Here we collect 8 crystals of three elements and their elastic constant C33, bulk modulus and formation energy. Every value was calculated with PBE+D3(BJ), using VASP 6.6.1.

```
crystal          C33 (GPa)  bulk modulus (GPa)  formation energy (eV/atom)
SnPb3I8 (P-3m1)      18.43                  14                      -0.907
Sn2I3Br (P3m1)       18.44                  14                      -0.864
Sn3Se4S2 (R3)        30.85                  35                      -0.415
Bi2Te2Se (R-3m)      45.78                  38                      -0.305
HfTiTe4 (P-3m1)      61.05                  37                      -0.749
Be3CS (P3m1)         62.72                  64                      -0.123
NbSeS (P6_3mc)       65.56                  53                      -1.005
Al2BiAs (P-4m2)      82.72                  56                      -0.058
```

Al2BiAs comes out with the highest elastic constant C33, at 82.72 GPa, while SnPb3I8 has the lowest elastic constant C33, at 18.43 GPa. On the whole, the elastic constant C33 and the bulk modulus go up together: a higher elastic constant C33 tends to come with a higher bulk modulus. HfTiTe4 and Bi2Te2Se go the other way. Although the elastic constant C33 of HfTiTe4 (61.05 GPa) is higher than that of Bi2Te2Se (45.78 GPa), the bulk modulus of HfTiTe4 (37 GPa) is lower than that of Bi2Te2Se (38 GPa). Averaged over the 3 crystals that contain tin, the elastic constant C33 is 22.57 GPa. For the rest it is 63.57 GPa.